Crystals of two elements: mean nearest-neighbour distance, density and formation energy

In the following table, 17 crystals of two elements are compared by their mean nearest-neighbour distance, density and formation energy. These values come from calculations with PBEsol in VASP 6.6.1. It should be said that the mean atomic mass is taken from the formula and not from the calculations.

\begin{tabular}{lrrrr}
\hline
crystal & mean nearest-neighbour distance (Å) & mean atomic mass (u) & density (g/cm³) & formation energy (eV/atom) \\
\hline
Pb9C (I-4) & 2.721 & 188 & 10.319 & 0.43 \\
LaTl2 (P6\_3/mmc) & 3.148 & 183 & 10.634 & -0.38 \\
In3Os (P4\_2/mnm) & 2.664 & 134 & 9.932 & 0.02 \\
FePb (P6/mmm) & 2.716 & 132 & 11.412 & 0.33 \\
Cr3W4 (C2/m) & 2.584 & 127 & 15.148 & 0.12 \\
WMo5 (P2/m) & 2.711 & 111 & 11.911 & 0.00 \\
Zn2Au (antifluorite) & 2.595 & 109 & 10.117 & -0.10 \\
In3Co (P4\_2/mnm) & 2.584 & 101 & 8.346 & -0.07 \\
Nb3Pd (Cmmm) & 2.748 & 96 & 9.609 & -0.18 \\
CdSe (P6\_3mc) & 2.639 & 96 & 5.614 & -0.56 \\
Pd3Ge2 (P-6m2) & 2.544 & 93 & 9.559 & -0.34 \\
HgF2 (fluorite) & 2.403 & 80 & 9.278 & -1.41 \\
Fe2Pd (C2/c) & 2.557 & 73 & 9.543 & 0.08 \\
FeCo7 (P4/mmm) & 2.445 & 59 & 9.252 & 0.02 \\
VFe (CsCl type) & 2.459 & 53 & 7.743 & -0.17 \\
KCl (rock salt) & 3.124 & 37 & 2.031 & -1.98 \\
TiAl2 (Cmmm) & 2.711 & 34 & 3.620 & -0.44 \\
\hline
\end{tabular}

- When the crystals are compared, those with a higher density usually also show a higher mean atomic mass, though there may be exceptions.
- Cr3W4 and Pb9C go against this tendency. Cr3W4 has the higher density of the two (15.148 g/cm³ against 10.319 g/cm³), but its mean atomic mass (127 u) is lower than that of Pb9C (188 u).
- It may seem surprising that Pb9C is less dense than Cr3W4 while having the heavier atoms. The explanation is the volume per atom, which is 30.20 Å³ for Pb9C and 13.96 Å³ for Cr3W4. Density is the mean atomic mass divided by this volume, and the larger volume outweighs the higher mass.
- Another case that does not fit is the comparison of Fe2Pd with CdSe. Here Fe2Pd reaches a higher density of 9.543 g/cm³, compared with 5.614 g/cm³ for CdSe, and yet its mean atomic mass of 73 u is lower than the 96 u of CdSe.
- The heavier atoms of CdSe would on their own raise the density, but they take up more room, at 28.31 Å³ per atom against 12.65 Å³ for Fe2Pd. As density is the mean atomic mass divided by the volume per atom, this is why CdSe ends up the less dense of the two.
- Although the density of Pb9C (10.319 g/cm³) is almost equal to that of Zn2Au (10.117 g/cm³), the mean atomic mass differs clearly: 188 u against 109 u.